### Table of computed Poisson's ratio and c-axis thermal expansion coefficient at 300 K for crystals of three elements

Listed below are 6 crystals of three elements together with their Poisson's ratio and c-axis thermal expansion coefficient at 300 K. These quantities were computed with PET-OMAD-S, and the calculations were run in UPET.

\begin{tabular}{lrr}
\hline
crystal & Poisson's ratio & c-axis thermal expansion coefficient at 300 K (×10⁻⁶/K) \\
\hline
Ca2NCl (R-3m) & 0.229 & 16.2 \\
LiNbO2 (P6\_3/mmc) & 0.219 & 22.1 \\
HfGeSe (P4/nmm) & 0.250 & 9.0 \\
Al4SbAs3 (P3m1) & 0.283 & 7.7 \\
KNaTe (P4/nmm) & 0.266 & 24.4 \\
LiNO3 (R-3c) & 0.205 & 47.4 \\
\hline
\end{tabular}

- The table shows a tendency for the Poisson's ratio to decrease as the c-axis thermal expansion coefficient at 300 K increases, such that crystals with a larger c-axis thermal expansion coefficient at 300 K mostly have a lower Poisson's ratio.
- A counterexample is provided by KNaTe and Ca2NCl. With a c-axis thermal expansion coefficient at 300 K of 24.4 ×10⁻⁶/K, KNaTe exceeds the 16.2 ×10⁻⁶/K of Ca2NCl in this respect, yet its Poisson's ratio is higher: 0.266, as opposed to 0.229 for Ca2NCl.
- The Poisson's ratio ranges from 0.205 for LiNO3 to 0.283 for Al4SbAs3.